# Calculated mean nearest-neighbour distance and surface energy for films that contain tin

The mean nearest-neighbour distance and surface energy below were calculated for 12 films that contain tin with PBEsol, using VASP 6.6.1.

| crystal | crystal structure | film | mean nearest-neighbour distance (Å) | surface energy (J/m²) |
|---|---|---|---|---|
| SnO2(100) | Pbcn | 7.1 Å | 2.01 | 1.7 |
| HfSnO4(010) | Cmmm | 3.4 Å | 2.04 | 2.1 |
| AuPdSn8(010) | C222 | 11.6 Å | 2.77 | 0.5 |
| ZnCdNiSn(11-20) | P3m1 | 4.2 Å | 2.48 | 0.9 |
| Si2Ge2SnC(100) | Imm2 | 7.5 Å | 2.08 | 1.2 |
| LiInSn(110) | half-Heusler | 9.4 Å | 2.87 | 0.5 |
| GeSnTeSe(11-20) | R3m | 6.3 Å | 2.64 | 0.4 |
| Sn3Te2Se(11-20) | P-3m1 | 6.5 Å | 2.97 | 0.5 |
| SrSnS3(010) | Pnma | 5.8 Å | 2.52 | 0.5 |
| BaSn3(0001) | P6_3/mmc | 10.8 Å | 3.14 | 0.4 |
| Mg6SiSn2(001) | Immm | 21.0 Å | 2.79 | 0.7 |
| Ag2PdSn(100) | Pmmn | 4.7 Å | 2.70 | 0.9 |

In most cases, a crystal with a larger mean nearest-neighbour distance has a lower surface energy. One exception is LiInSn(110) compared with GeSnTeSe(11-20): a larger mean nearest-neighbour distance (2.87 Å against 2.64 Å), but a higher surface energy (0.5 J/m² against 0.4 J/m²). Mg6SiSn2(001) and SrSnS3(010) are another exception: Mg6SiSn2(001) has the larger mean nearest-neighbour distance (2.79 Å against 2.52 Å), but its surface energy is higher (0.7 J/m² against 0.5 J/m²). HfSnO4(010) (2.04 Å) and Si2Ge2SnC(100) (2.08 Å) hardly differ in mean nearest-neighbour distance, but their surface energy is 2.1 J/m² and 1.2 J/m². At 3.14 Å, the mean nearest-neighbour distance of BaSn3(0001) is the largest in the table. At 2.01 Å, that of SnO2(100) is the smallest.